Using optB88-vdW in SIESTA 5.4.2, we calculated the degree of spin polarisation near the Fermi level, net spin moment per atom and density of states near the Fermi level of 8 crystals of space group Cmmm, and the results are collected in the table below. Before any of these values were calculated, the structures were relaxed using PBE. The mean atomic mass is given by the formula of each crystal, not by the calculations.

\begin{tabular}{lrrrr}
\hline
crystal & degree of spin polarisation (\%) & net moment per atom (μB) & DOS within 0.2 eV of the Fermi level (states/eV per atom) & mean atomic mass (u) \\
\hline
Fe7Co & 19 & 2.2 & 0.9 & 56.2 \\
Fe7Pt & 2 & 2.2 & 0.9 & 73.2 \\
Fe7Pd & 5 & 2.1 & 0.9 & 62.2 \\
Fe7Ni & 14 & 2.1 & 1.0 & 56.2 \\
MnFe7 & 45 & 2.0 & 1.0 & 55.7 \\
Mn2Ni2N & 26 & 1.2 & 0.7 & 48.3 \\
TiVO4 & 100 & 0.2 & 0.5 & 27.1 \\
VBiSe2O2 & 30 & 0.1 & 0.6 & 75.0 \\
\hline
\end{tabular}

A larger net spin moment per atom tends to go with a lower degree of spin polarisation near the Fermi level in this table. One pair that breaks the pattern is Fe7Co and Fe7Pd. Although Fe7Co has a larger net spin moment per atom (2.2 μB, compared with 2.1 μB for Fe7Pd), its degree of spin polarisation near the Fermi level is higher (19 %, compared with 5 %). No crystal in the table has a degree of spin polarisation near the Fermi level above that of TiVO4, which comes to 100 %, and none falls below that of Fe7Pt, at 2 %. Averaged over the 5 crystals that contain iron, the degree of spin polarisation near the Fermi level is 17 %. For the others, it is 52 %. The series Fe7Ni 14 %, Fe7Pd 5 %, Fe7Pt 2 % shows the degree of spin polarisation near the Fermi level decreasing steadily as one element is swapped for the next one down its group.